### Minimum direct gap, effective hole mass and effective electron mass for a set of crystals that contain arsenic

For 6 crystals that contain arsenic, the minimum direct gap, effective hole mass and effective electron mass were calculated with PBEsol+SOC, using GPAW, and are collected in the table that follows. Before these calculations, the structures were relaxed with a different method, r2SCAN.

```json
[
  {"crystal": "GaBSbAs", "structure": "R3m", "minimum direct gap (eV)": 0.642, "hole mass (mₑ)": 0.13, "electron mass (mₑ)": 0.299},
  {"crystal": "GaBAs2", "structure": "P-4m2", "minimum direct gap (eV)": 0.512, "hole mass (mₑ)": 0.15, "electron mass (mₑ)": 0.248},
  {"crystal": "Ga2BSbAs2", "structure": "P3m1", "minimum direct gap (eV)": 0.585, "hole mass (mₑ)": 0.11, "electron mass (mₑ)": 0.195},
  {"crystal": "Ga2AsP", "structure": "R3m", "minimum direct gap (eV)": 0.894, "hole mass (mₑ)": 0.13, "electron mass (mₑ)": 0.082},
  {"crystal": "Ga4As3P", "structure": "Amm2", "minimum direct gap (eV)": 0.638, "hole mass (mₑ)": 0.11, "electron mass (mₑ)": 0.047},
  {"crystal": "AlGaInAs3", "structure": "Imm2", "minimum direct gap (eV)": 0.346, "hole mass (mₑ)": 0.07, "electron mass (mₑ)": 0.034}
]
```

On the whole, crystals with a larger effective electron mass also have a larger effective hole mass. The tendency does not hold in every case. Compare GaBSbAs and GaBAs2: the former has the larger effective electron mass (0.299 mₑ against 0.248 mₑ), but its effective hole mass is smaller (0.13 mₑ against 0.15 mₑ). Grouping the table, we obtain a mean effective hole mass of 0.13 mₑ for the 3 crystals that contain boron and of 0.10 mₑ for all others. Among these crystals, GaBAs2 has the largest effective hole mass and AlGaInAs3 the smallest.